Computed transverse speed of sound, formation energy and longitudinal speed of sound for a set of crystals that contain mercury

The table lists the transverse speed of sound, formation energy and longitudinal speed of sound of 6 crystals that contain mercury, which I calculated with r2SCAN in VASP.

| crystal | transverse speed of sound (km/s) | formation energy (eV/atom) | longitudinal speed of sound (km/s) |
|---|---|---|---|
| SrHg2 (P6/mmm) | 1.29 | -0.561 | 2.477 |
| CdHg2Se3 (Cmc2_1) | 1.39 | -0.404 | 3.111 |
| HgCdSe2 (P-4m2) | 1.46 | -0.492 | 3.240 |
| AlAgHg2Te4 (I-42m) | 1.54 | -0.315 | 3.121 |
| HgP4 (P2_1/c) | 2.12 | 0.021 | 3.875 |
| CdHgSeS (Pmm2) | 1.52 | -0.486 | 3.416 |

HgP4 has the highest formation energy in the table (0.021 eV/atom), and SrHg2 has the lowest formation energy (-0.561 eV/atom). In general, where the transverse speed of sound is higher, the formation energy tends to be higher too. This does not hold for HgCdSe2 and CdHg2Se3. With 1.46 km/s against 1.39 km/s, HgCdSe2 has the higher transverse speed of sound, yet its formation energy is lower: -0.492 eV/atom against -0.404 eV/atom. Taking the 3 crystals that contain selenium separately, I get a mean formation energy of -0.461 eV/atom. The other crystals average -0.285 eV/atom.